Using the unnamed code with r2SCAN, the volume per atom, density of states near the Fermi level and formation energy were calculated for 12 crystals of space group Pm-3, and the results are collected in the table below. The mean atomic mass in the table is not a result of the calculations. It follows directly from the formula of each crystal.

| crystal | volume per atom (Å³) | DOS within 0.2 eV of the Fermi level (states/eV per atom) | formation energy (eV/atom) | mean atomic mass (u) |
|---|---|---|---|---|
| Mn6AlNi | 14.462 | 0.6 | 0.07 | 51.91 |
| CuPtMo6 | 15.055 | 0.8 | 0.02 | 104.29 |
| RhIrMo6 | 15.265 | 1.2 | -0.04 | 108.85 |
| PtRhMo6 | 15.348 | 1.2 | -0.04 | 109.21 |
| PtIrMo6 | 15.413 | 1.2 | -0.09 | 120.38 |
| RhIrW6 | 15.477 | 0.9 | 0.04 | 174.77 |
| AgPtMo6 | 15.619 | 0.9 | 0.16 | 109.83 |
| Ti6AlNi | 15.697 | 1.2 | -0.20 | 46.61 |
| Ti7Ir | 16.328 | 1.9 | -0.19 | 65.91 |
| Ta6AlNi | 16.789 | 1.3 | -0.09 | 146.42 |
| Ta6RhIr | 16.964 | 0.4 | -0.45 | 172.60 |
| Ta7Ir | 17.637 | 0.8 | -0.26 | 182.36 |

Crystals with a larger volume per atom mostly have a lower formation energy, although this is a tendency and not a strict rule. An exception is AgPtMo6: its volume per atom is larger than that of RhIrMo6 (15.619 Å³ against 15.265 Å³), yet its formation energy is higher (0.16 eV/atom against -0.04 eV/atom). Likewise, RhIrW6 does not follow the pattern when it is compared with PtRhMo6. With 15.477 Å³ for RhIrW6 and 15.348 Å³ for PtRhMo6, RhIrW6 has the larger volume per atom, but its formation energy is higher (0.04 eV/atom against -0.04 eV/atom).